**Calculated outward shift of the neighbours, maximum shift of a host atom and gap between filled and empty levels of point defects in crystals that contain carbon**

Here are 7 point defects in crystals that contain carbon, each with its outward shift of the neighbours, maximum shift of a host atom and gap between filled and empty levels as calculated with PBEsol in VASP.

| crystal | crystal structure | defect | mean outward shift of neighbours (Å) | max. shift of a host atom (Å) | gap between filled and empty levels (eV) |
|---|---|---|---|---|---|
| SiC | R3m | C vacancy (site 3 of 5), cell of 39 atoms | 0.032 | 0.1 | 0.215 |
| TiSiC2 | P3m1 | Ti-on-Si antisite (site 2 of 2), −1.5% biaxial strain in the (0001) plane, cell of 32 atoms | 0.100 | 0.1 | 1.016 |
| VGaC2 | R3m | Ga-on-V antisite, cell of 28 atoms | 0.100 | 0.1 | 0.000 |
| GeSiC2 | P3m1 | C vacancy (next to 1 Ge and 3 Si), −1% biaxial strain in the (0001) plane, cell of 31 atoms | 0.039 | 0.1 | 0.179 |
| Hf2Si3C5 | P3m1 | Hf vacancy (site 1 of 2), cell of 29 atoms | -0.109 | 0.2 | 0.000 |
| CaCO3 | R-3c | O vacancy, cell of 29 atoms | -0.302 | 0.3 | 3.162 |
| MgH4C4O4 | C2 | O vacancy (site 1 of 2), cell of 25 atoms | -0.129 | 0.7 | 2.378 |

As a rule, a larger maximum shift of a host atom comes with a smaller outward shift of the neighbours here, with some exceptions. The tendency does not hold for the O vacancy in MgH4C4O4 and the O vacancy in CaCO3. With 0.7 Å, the O vacancy in MgH4C4O4 has a larger maximum shift of a host atom than the O vacancy in CaCO3 (0.3 Å), while its outward shift of the neighbours, -0.129 Å, is larger than that of the O vacancy in CaCO3 (-0.302 Å). In the table, 4 crystals contain silicon. Their mean outward shift of the neighbours is 0.016 Å, compared with -0.110 Å for the rest.